This table covers 11 crystals that contain indium. Its columns give the density of states near the Fermi level and Fermi velocity. The numbers come from PBEsol calculations run in Quantum ESPRESSO. All structures had been relaxed in advance. That relaxation used PBE, a different method. One column is different from the others. The mean atomic mass comes from the formula, not from the calculations.

| crystal | structure | DOS within 0.2 eV of the Fermi level (states/eV per atom) | mean Fermi velocity (×10⁵ m/s) | mean atomic mass (u) |
|---|---|---|---|---|
| InAg2Au | Heusler | 0.29 | 12.66 | 131.9 |
| InAuPd2 | Heusler | 0.40 | 8.74 | 131.2 |
| InAuPdPt | Pmm2 | 0.29 | 8.30 | 153.3 |
| ZnInNiSb | P3m1 | 0.40 | 7.67 | 90.2 |
| InP | rock salt | 0.55 | 7.35 | 72.9 |
| In2NiSn | P3m1 | 0.53 | 6.88 | 101.8 |
| LiIn | Fd-3m | 0.21 | 6.31 | 60.9 |
| SrInP | P-6m2 | 0.41 | 5.46 | 77.8 |
| NaInO | P4/mmm | 0.22 | 5.25 | 51.3 |
| MnInNi2 | Heusler | 0.69 | 4.59 | 71.8 |
| GaInSbN | P3m1 | 0.21 | 4.39 | 80.1 |

Some crystals contain nickel. There are 3 of them. On average, their density of states near the Fermi level is 0.54 states/eV per atom. For the others, the average is 0.32 states/eV per atom. Does the density of states near the Fermi level depend on the Fermi velocity here? The table gives no clear sign of it.